### Calculated Young's modulus and lattice parameter a of crystals with the half-Heusler structure

This table covers 15 crystals with the half-Heusler structure. For each crystal it gives the Young's modulus and lattice parameter a. The values come from calculations with PET-OMat-S in UPET.

```json
[
  {"crystal": "LaPtBi", "Young's modulus (GPa)": 90.5, "a (Å)": 6.97},
  {"crystal": "LaNiBi", "Young's modulus (GPa)": 94.2, "a (Å)": 6.73},
  {"crystal": "InAgAu", "Young's modulus (GPa)": 1.8, "a (Å)": 6.52},
  {"crystal": "LiHgAs", "Young's modulus (GPa)": 54.6, "a (Å)": 6.39},
  {"crystal": "TaIrSn", "Young's modulus (GPa)": 183.5, "a (Å)": 6.23},
  {"crystal": "AlInPt", "Young's modulus (GPa)": 65.9, "a (Å)": 6.23},
  {"crystal": "HfAlPd", "Young's modulus (GPa)": 29.0, "a (Å)": 6.20},
  {"crystal": "HfVSi", "Young's modulus (GPa)": 39.8, "a (Å)": 6.11},
  {"crystal": "AlCuPt", "Young's modulus (GPa)": 31.0, "a (Å)": 5.86},
  {"crystal": "HfNiGe", "Young's modulus (GPa)": 211.2, "a (Å)": 5.85},
  {"crystal": "VIrSi", "Young's modulus (GPa)": 192.4, "a (Å)": 5.75},
  {"crystal": "AlNiCu", "Young's modulus (GPa)": 32.6, "a (Å)": 5.56},
  {"crystal": "AlCoCu", "Young's modulus (GPa)": 11.1, "a (Å)": 5.53},
  {"crystal": "CoSiGe", "Young's modulus (GPa)": 143.8, "a (Å)": 5.51},
  {"crystal": "CoNiSi", "Young's modulus (GPa)": 56.3, "a (Å)": 5.36}
]
```

The highest Young's modulus in the table belongs to HfNiGe, at 211.2 GPa. The lowest belongs to InAgAu, at 1.8 GPa. In this table the Young's modulus and the lattice parameter a show no clear relation.